The density of states near the Fermi level and volume per atom of crystals that contain bismuth

Below you will find 14 crystals that contain bismuth. Their density of states near the Fermi level and volume per atom were calculated with LDA, and CP2K 2026.2 was the program used. Keep in mind that the mean atomic mass needs no calculation of this kind, since the formula already fixes it.

```
crystal             mean atomic mass (u)  DOS within 0.2 eV of the Fermi level (states/eV per atom)  volume per atom (Å³)
Al2InBiAs2 (P3m1)                  87.93                                                        0.2                 26.61
Ga3BiSbP (P3m1)                    95.15                                                        0.1                 25.87
GeBiSbSe4 (R3m)                   102.75                                                        0.4                 23.79
In5Ni2Ag2Bi (P3m1)                111.62                                                        0.5                 20.15
Ga2InBi2P (P3m1)                  117.20                                                        0.1                 28.60
AlGa3Bi3As (Pmm2)                 117.25                                                        0.0                 28.35
Ni3Sn2Bi2 (C2/m)                  118.78                                                        0.5                 18.48
VBiTe4 (P-6m2)                    128.39                                                        0.6                 27.38
In2BiSb (P4mm)                    140.09                                                        0.2                 28.11
In2Bi2Te3 (R-3m)                  147.20                                                        0.3                 30.61
InBi (P4/nmm)                     161.90                                                        0.3                 28.90
InBi (Immm)                       161.90                                                        0.4                 28.35
SiPbBi2 (R3m)                     163.31                                                        0.5                 32.38
NaYBi6 (P4/mmm)                   170.72                                                        0.5                 28.50
```

Next, compare volume per atom and mean atomic mass. In this table, a larger volume per atom usually goes along with a higher mean atomic mass. Not every pair follows it. Compare Al2InBiAs2 and Ni3Sn2Bi2: the volume per atom of Al2InBiAs2 is 26.61 Å³, that of Ni3Sn2Bi2 is 18.48 Å³, but for the mean atomic mass we find 87.93 u for Al2InBiAs2 and 118.78 u for Ni3Sn2Bi2, so the mean atomic mass of Al2InBiAs2 is lower. A quick scan shows that the volume per atom ranges from 18.48 Å³ for Ni3Sn2Bi2 up to 32.38 Å³ for SiPbBi2. Compare AlGa3Bi3As and NaYBi6: their volume per atom is nearly the same (28.35 Å³ and 28.50 Å³), but their mean atomic mass differs clearly (117.25 u and 170.72 u).

Whether all of these crystals can be made is not something these calculations show. Some of them exist only on paper.